Using LDA in SIESTA, we calculated the effective hole mass, band gap and effective electron mass of 8 crystals that contain zinc, and the results are listed below. Before these calculations, the crystal structures were relaxed with PBEsol.

\begin{tabular}{lrrrr}
\hline
crystal & structure & hole mass (mₑ) & band gap (eV) & electron mass (mₑ) \\
\hline
ZnSnP2 & I-42d & 0.148 & 0.860 & 0.072 \\
ZnHgS2 & P3m1 & 0.181 & 0.447 & 0.067 \\
Zn6TeSe4S & P3m1 & 0.273 & 0.452 & 0.096 \\
MgZnSe2 & P3m1 & 0.339 & 1.667 & 0.128 \\
Zn4CdS5 & R3m & 0.517 & 1.628 & 0.157 \\
Zn2Pb3Se2S3 & R3m & 0.644 & 0.741 & 0.608 \\
Zn2SiGeN4 & Pc & 1.032 & 2.940 & 0.266 \\
Mg3ZnGe4O12 & C2 & 1.957 & 2.304 & 0.328 \\
\hline
\end{tabular}

In most cases, the crystals with a larger effective hole mass also show a larger band gap. Exceptions exist. For Zn6TeSe4S, the effective hole mass is 0.273 mₑ and the band gap 0.452 eV, for ZnSnP2 they are 0.148 mₑ and 0.860 eV, so the effective hole mass of Zn6TeSe4S is larger while its band gap is smaller. Zn2Pb3Se2S3 also breaks the pattern relative to MgZnSe2. With 0.644 mₑ, its effective hole mass is larger than the 0.339 mₑ of MgZnSe2, while its band gap is smaller, at 0.741 eV compared with 1.667 eV. A mean band gap of 0.817 eV applies to the 4 crystals that contain sulfur, against 1.943 eV for all other entries.